# Point defects in crystals that contain silicon: calculated maximum shift of a host atom and defect formation energy

Using PBEsol in GPAW, we calculate the maximum shift of a host atom and defect formation energy for each of 18 point defects in crystals that contain silicon. The table shows the values.

```
crystal    crystal structure                                                                                        defect  max. shift of a host atom (Å)  defect formation energy (eV)
Si4SnC5                  R3m                                                    Si vacancy (site 2 of 4), cell of 39 atoms                           0.29                         7.082
SiGeO4                  Cmmm  O vacancy (next to 2 Ge and 1 Si), −1.5% biaxial strain in the (001) plane, cell of 23 atoms                           0.18                         4.877
ZnSiN2                   R3m                                                                  Zn vacancy, cell of 27 atoms                           0.10                         3.601
SiGe5N8                  I-4                                           N vacancy (next to 2 Ge and 1 Si), cell of 27 atoms                           0.20                         3.276
Si3Ge4Sn               P-43m                                                             Si interstitial, cell of 33 atoms                           0.15                         3.261
SiGe4                   Imma                                                             Si interstitial, cell of 31 atoms                           1.50                         2.998
SiGe                   I-4m2                                          Ge vacancy (next to 2 Ge and 2 Si), cell of 29 atoms                           0.51                         2.954
SiP2                    Pa-3                                                                   P vacancy, cell of 23 atoms                           0.19                         2.035
Na2Si2Se5               Cmcm                                                              H interstitial, cell of 37 atoms                           0.18                         2.020
Mg2Si           antifluorite                                                           Si-on-Mg antisite, cell of 24 atoms                           0.12                         1.760
SiGe5Sn2                P3m1                                                              H interstitial, cell of 33 atoms                           0.47                         1.011
NbAlSiC                  R3m                                                           Si-on-Al antisite, cell of 28 atoms                           0.07                         0.373
Si2Ge9Sn                P3m1                                             Sn-on-Ge antisite (site 5 of 9), cell of 36 atoms                           0.13                         0.240
SiGe7                   Amm2                                                           Ge-on-Si antisite, cell of 32 atoms                           0.04                         0.030
SiGe3                   P3m1                                                             Li interstitial, cell of 37 atoms                           0.07                        -0.015
Si                      C2/m                                                             Li interstitial, cell of 33 atoms                           0.08                        -0.281
Co4Si3Ge                  R3                                                           Si-on-Ge antisite, cell of 32 atoms                           0.03                        -0.936
Si3Ge3N8                R-3m                                                           Si-on-Ge antisite, cell of 28 atoms                           0.07                        -2.426
```

The Si interstitial in SiGe4 has the largest maximum shift of a host atom in the table, 1.50 Å, and the Si-on-Ge antisite in Co4Si3Ge has the smallest maximum shift of a host atom, 0.03 Å. In most cases, a larger maximum shift of a host atom goes with a higher defect formation energy. The H interstitial in SiGe5Sn2 and the Zn vacancy in ZnSiN2 go against this tendency. The maximum shift of a host atom of the H interstitial in SiGe5Sn2 is larger (0.47 Å against 0.10 Å), yet its defect formation energy is lower (1.011 eV against 3.601 eV). The defects carry no charge, and the energies assume exchange of atoms with the pure elements.